### On the distance to the site's neighbours and change in volume per atom of point defects in crystals that contain carbon

Calculations with SevenNet-0 in SevenNet yield the distance to the site's neighbours and change in volume per atom of 8 point defects in crystals that contain carbon, which the table collects.

```
crystal,crystal structure,defect,mean distance to neighbours (Å),change in volume (%)
Rb2PdC2,P-3m1,"P-doped, −0.75% biaxial strain in the (0001) plane, cell of 30 atoms",1.5883,2.0
Si4GeC3,P-43m,25% N,1.9296,-4.5
VSi3C4,P3m1,"B-doped, cell of 32 atoms",1.9999,1.6
Si3GeC2,Imm2,25% N,2.0109,1.9
Cr2Mo2CN3,P3m1,25% V,2.0949,0.3
Zr2Ta5C7,R-3m,"B-doped, cell of 42 atoms",2.2913,0.4
NbC,I4/mmm,"6.25% S, +1.6% biaxial strain in the (001) plane",2.4665,1.5
Cr4Mo4CN7,P3m1,25% In,2.6756,9.4
```

No crystal here exceeds Cr4Mo4CN7 with 25% In in change in volume per atom, and none falls below Si4GeC3 with 25% N. The distance to the site's neighbours does not follow the change in volume per atom in any recognisable way within this table.